Formation energy, volume per atom and density of states near the Fermi level of crystals of space group Pm-3n

The table lists the formation energy, volume per atom and density of states near the Fermi level of 11 crystals of space group Pm-3n, calculated with r2SCAN-L in VASP 6.6.1.

\begin{tabular}{lrrr}
\hline
crystal & formation energy (eV/atom) & volume per atom (Å³) & DOS within 0.2 eV of the Fermi level (states/eV per atom) \\
\hline
Re3Sn & 0.6595 & 16.188 & 1.062 \\
PtW3 & 0.0729 & 15.937 & 0.932 \\
Mo3Sn & 0.0717 & 16.704 & 0.596 \\
Ta3Pd & -0.1197 & 17.427 & 1.062 \\
Nb3Sn & -0.1750 & 18.749 & 1.511 \\
Ta3Rh & -0.3086 & 17.157 & 0.485 \\
Zr3Sn & -0.3525 & 22.414 & 1.399 \\
Ta3Pt & -0.3807 & 17.421 & 1.165 \\
Nb3Pt & -0.3938 & 17.427 & 1.329 \\
Ta3Ir & -0.4779 & 17.169 & 0.390 \\
Hf3Pt & -0.4948 & 19.575 & 1.114 \\
\hline
\end{tabular}

- Density of states near the Fermi level and volume per atom are positively correlated in this set: crystals whose density of states near the Fermi level is higher mostly have a larger volume per atom.
- Re3Sn and Ta3Ir run counter to this tendency. With 1.062 states/eV per atom, Re3Sn has a higher density of states near the Fermi level than Ta3Ir with 0.390 states/eV per atom, but a smaller volume per atom: 16.188 Å³ compared with 17.169 Å³.
- With 22.414 Å³, Zr3Sn has the largest volume per atom of all entries, whereas the volume per atom of PtW3, 15.937 Å³, is the smallest.